### A table of electron affinity, mean nearest-neighbour distance, ionisation energy and surface energy for films that contain aluminium

The values in the table below are the electron affinity, mean nearest-neighbour distance, ionisation energy and surface energy of 16 films that contain aluminium, calculated with HSE06 using the unnamed code.

| crystal | crystal structure | film | electron affinity (eV) | mean nearest-neighbour distance (Å) | ionisation energy (eV) | surface energy (J/m²) |
|---|---|---|---|---|---|---|
| GaAlSb2(110) | I-42d | 4.3 Å | 3.604 | 2.6100 | 5.382 | 0.474 |
| Al2CuAgTe4(100) | I-42m | 9.1 Å | 4.148 | 2.5642 | 5.572 | 0.745 |
| SrAlGaSe4(100) | P4/nbm | 7.7 Å | 3.320 | 2.5079 | 6.762 | 0.194 |
| GaAlAs2(110) | I-42d | 10.0 Å | 4.184 | 2.4413 | 5.587 | 0.755 |
| ZnAl4As4Se(11-20) | R3m | 4.0 Å | 3.403 | 2.3782 | 6.125 | 0.578 |
| Al2Ga3SbP4(11-20) | R3m | 7.9 Å | 3.971 | 2.3671 | 5.506 | 0.704 |
| AlAgHg2S4(100) | I-42m | 14.4 Å | 4.970 | 2.3384 | 6.980 | 0.342 |
| ZnAlPS(11-20) | R3m | 17.2 Å | 3.650 | 2.3123 | 6.333 | 0.732 |
| Mg2AlAgS4(100) | I-42m | 14.2 Å | 4.439 | 2.3122 | 6.934 | 0.861 |
| SrAlGaS4(101) | P4/nbm | 9.2 Å | 3.127 | 2.3106 | 6.704 | 0.681 |
| AlSiP3(001) | Pnma | 12.1 Å | 4.501 | 2.2391 | 5.551 | 0.736 |
| AlCu2BS4(100) | I-4 | 10.1 Å | 4.477 | 2.0326 | 6.247 | 1.098 |
| Sr3Al2O6(101) | I4/mmm | 7.4 Å | 1.742 | 2.0123 | 5.507 | 0.935 |
| AlWO4(110) | C2/m | 14.5 Å | 4.116 | 1.8675 | 6.120 | 1.501 |
| ZnAlNO(100) | Pca2_1 | 13.7 Å | 3.165 | 1.8360 | 6.172 | 1.630 |
| AlCuO2(10-10) | P6_3/mmc | 4.9 Å | 2.645 | 1.8326 | 5.428 | 0.880 |

The mean nearest-neighbour distance ranges from 1.8326 Å for AlCuO2(10-10) up to 2.6100 Å for GaAlSb2(110). The surface energy and the mean nearest-neighbour distance broadly run against each other here, so that a higher surface energy usually comes with a smaller mean nearest-neighbour distance. Al2CuAgTe4(100) and AlAgHg2S4(100) go against the trend. With a surface energy of 0.745 J/m², Al2CuAgTe4(100) lies above AlAgHg2S4(100) at 0.342 J/m², while its mean nearest-neighbour distance is larger, at 2.5642 Å against 2.3384 Å. GaAlAs2(110) is likewise out of line when set next to SrAlGaS4(101). It has the higher surface energy of the two (0.755 J/m², against 0.681 J/m² for SrAlGaS4(101)), while its mean nearest-neighbour distance of 2.4413 Å is larger than the 2.3106 Å found for SrAlGaS4(101).